# Results for crystals of space group R-3m: Fermi velocity and density of states near the Fermi level

For 15 crystals of space group R-3m, the table gives the Fermi velocity and density of states near the Fermi level as calculated with r2SCAN+rVV10 in VASP 6.6.1. Relaxation of the crystal structures had been done with r2SCAN before the present calculations. The mean atomic mass requires no calculation of the crystal. It follows from the formula alone.

| crystal | mean Fermi velocity (×10⁵ m/s) | DOS within 0.2 eV of the Fermi level (states/eV per atom) | mean atomic mass (u) |
|---|---|---|---|
| GaAlAs2 | 7.3 | 0.48 | 61.64 |
| Ti3W | 2.8 | 1.70 | 81.86 |
| CuIr | 3.8 | 1.13 | 127.88 |
| RuMoN2 | 4.4 | 0.72 | 56.26 |
| MgZr | 4.5 | 0.55 | 57.76 |
| LiMoC2 | 4.6 | 0.33 | 31.73 |
| PtRh | 4.4 | 1.63 | 149.00 |
| CuBiTe2 | 6.2 | 0.26 | 131.93 |
| ZnPdO2 | 3.8 | 0.66 | 50.95 |
| GaInAs2 | 7.7 | 0.54 | 83.60 |
| Ag | 13.6 | 0.27 | 107.87 |
| WMo3 | 8.0 | 0.52 | 117.92 |
| TaGaO2 | 6.9 | 0.33 | 70.67 |
| AgPt | 8.8 | 0.39 | 151.48 |
| CuPt | 8.0 | 0.39 | 129.31 |

Crystals with a higher Fermi velocity tend to have a lower density of states near the Fermi level, though not without exception. WMo3 and LiMoC2 depart from this pattern. The Fermi velocity is higher for WMo3 (8.0 ×10⁵ m/s) than for LiMoC2 (4.6 ×10⁵ m/s), yet the density of states near the Fermi level of WMo3, at 0.52 states/eV per atom, is higher than the 0.33 states/eV per atom found for LiMoC2. With 13.6 ×10⁵ m/s, Ag has the highest Fermi velocity of all, while the Fermi velocity of Ti3W, 2.8 ×10⁵ m/s, is the lowest in the table.